### Table of shear modulus, bulk modulus and maximum zone-centre phonon frequency without LO shift for crystals of space group Cm

The data set covers 18 crystals of space group Cm. For each crystal it gives shear modulus, bulk modulus and maximum zone-centre phonon frequency without LO shift, calculated with SevenNet-0 using SevenNet.

| crystal | shear modulus (GPa) | bulk modulus (GPa) | max. phonon at Γ, no LO shift (cm⁻¹) |
|---|---|---|---|
| Co2CuRu | 35.7 | 182.5 | 258.4 |
| Lu2HfSiO7 | 45.9 | 119.7 | 965.9 |
| MgZn2CdS4 | 22.8 | 59.7 | 316.1 |
| MnCdSeS | 11.8 | 48.2 | 268.4 |
| Zn3CdO4 | 31.9 | 121.6 | 509.4 |
| Ge6TeSe5 | 11.2 | 28.5 | 178.7 |
| Al2GaAsP2 | 32.7 | 77.0 | 396.0 |
| TiSiN2O | 58.3 | 121.4 | 996.9 |
| Ga4InSb2P3 | 20.1 | 51.6 | 331.5 |
| AlGa3Bi2As2 | 15.5 | 42.0 | 313.2 |
| Zn5Te3Se2 | 16.8 | 47.3 | 188.3 |
| AlIn4BiP4 | 20.8 | 49.2 | 396.9 |
| CaMg2CdSe4 | 12.9 | 41.4 | 258.0 |
| TaWMo2P4 | 62.2 | 216.4 | 370.2 |
| TaSi5Ge3C3 | 35.2 | 109.9 | 759.7 |
| Al3Ga2As2P3 | 33.3 | 78.6 | 395.0 |
| AlGa3S6 | 25.4 | 65.3 | 358.7 |
| Mg6Te3SeS2 | 14.2 | 39.9 | 323.0 |

A higher maximum zone-centre phonon frequency without LO shift tends to go with a higher shear modulus. AlIn4BiP4 and Co2CuRu run against this tendency. The maximum zone-centre phonon frequency without LO shift of AlIn4BiP4 is higher, at 396.9 cm⁻¹ against 258.4 cm⁻¹. Yet its shear modulus is lower, at 20.8 GPa against 35.7 GPa. Co2CuRu and CaMg2CdSe4 have nearly the same maximum zone-centre phonon frequency without LO shift, 258.4 cm⁻¹ and 258.0 cm⁻¹. Their shear moduli differ clearly, at 35.7 GPa and 12.9 GPa. The maximum zone-centre phonon frequency without LO shift ranges from 178.7 cm⁻¹ for Ge6TeSe5 to 996.9 cm⁻¹ for TiSiN2O.